Here you find 6 films with (100) faces that contain oxygen with their minimum direct gap, mean nearest-neighbour distance, ionisation energy and electron affinity, each calculated with HSE06 in the unnamed code.

<table>
<tr><th>crystal</th><th>crystal structure</th><th>film</th><th>minimum direct gap (eV)</th><th>mean nearest-neighbour distance (Å)</th><th>ionisation energy (eV)</th><th>electron affinity (eV)</th></tr>
<tr><td>Ba2Cu2O3(100)</td><td>C2/m</td><td>19.4 Å</td><td>3.48</td><td>1.9875</td><td>4.4</td><td>1.17</td></tr>
<tr><td>SrO2(100)</td><td>Cmcm</td><td>10.3 Å</td><td>4.00</td><td>1.8027</td><td>5.0</td><td>1.08</td></tr>
<tr><td>Bi2SO2(100)</td><td>Pnnm</td><td>5.7 Å</td><td>2.30</td><td>2.2626</td><td>5.8</td><td>3.74</td></tr>
<tr><td>Ca2SnO4(100)</td><td>Pbam</td><td>8.6 Å</td><td>3.03</td><td>2.1179</td><td>6.5</td><td>3.60</td></tr>
<tr><td>TeO2(100)</td><td>P2_12_12_1</td><td>6.4 Å</td><td>3.76</td><td>1.8606</td><td>7.2</td><td>3.47</td></tr>
<tr><td>ZnGeO3(100)</td><td>Pnma</td><td>10.1 Å</td><td>3.42</td><td>1.8696</td><td>7.6</td><td>4.28</td></tr>
</table>

Sort the table by mean nearest-neighbour distance, and the minimum direct gap mostly decreases along it. Compare Ba2Cu2O3(100) and ZnGeO3(100): the mean nearest-neighbour distance is 1.9875 Å for Ba2Cu2O3(100) and 1.8696 Å for ZnGeO3(100), while the minimum direct gap is 3.48 eV and 3.42 eV. So Ba2Cu2O3(100) has the larger mean nearest-neighbour distance but a larger minimum direct gap. The mean nearest-neighbour distance is largest for Bi2SO2(100), at 2.2626 Å, and smallest for SrO2(100), at 1.8027 Å.